Films with (110) faces, mean nearest-neighbour distance, surface energy, electron affinity and band gap

For 9 films with (110) faces I computed the mean nearest-neighbour distance, surface energy, electron affinity and band gap using PBE as implemented in Quantum ESPRESSO. The values are collected below.

```
crystal       crystal structure    film  mean nearest-neighbour distance (Å)  surface energy (J/m²)  electron affinity (eV)  band gap (eV)
AgPS3(110)                 C2/m  11.3 Å                                2.142                  0.049                    4.28           1.48
Rb2BrCl(110)             P4/mmm   8.7 Å                                3.461                  0.151                    1.55           3.79
LiI(110)              rock salt  10.6 Å                                2.861                  0.177                    2.19           3.59
KCl(110)              CsCl type  13.6 Å                                3.285                  0.182                    1.33           4.23
PbS(110)              rock salt   8.5 Å                                2.756                  0.259                    3.27           1.39
CdS(110)            zinc blende   4.2 Å                                2.481                  0.282                    3.94           2.06
Sr2SeS(110)              P4/mmm  15.5 Å                                3.040                  0.347                    2.19           2.40
SnS2(110)                 I-42d  10.8 Å                                2.377                  0.489                    5.09           1.48
CdF2(110)              fluorite   9.7 Å                                2.330                  0.506                    4.64           2.68
```

In this set the band gap is smallest for PbS(110) (1.39 eV) and largest for KCl(110) (4.23 eV). Crystals with a larger electron affinity mostly have a smaller band gap, though not without exceptions. Compare CdF2(110) with PbS(110): the first has the larger electron affinity (4.64 eV against 3.27 eV) and still the larger band gap (2.68 eV against 1.39 eV). Mean band gap: 1.76 eV over the 5 crystals that contain sulfur, 3.57 eV over the rest.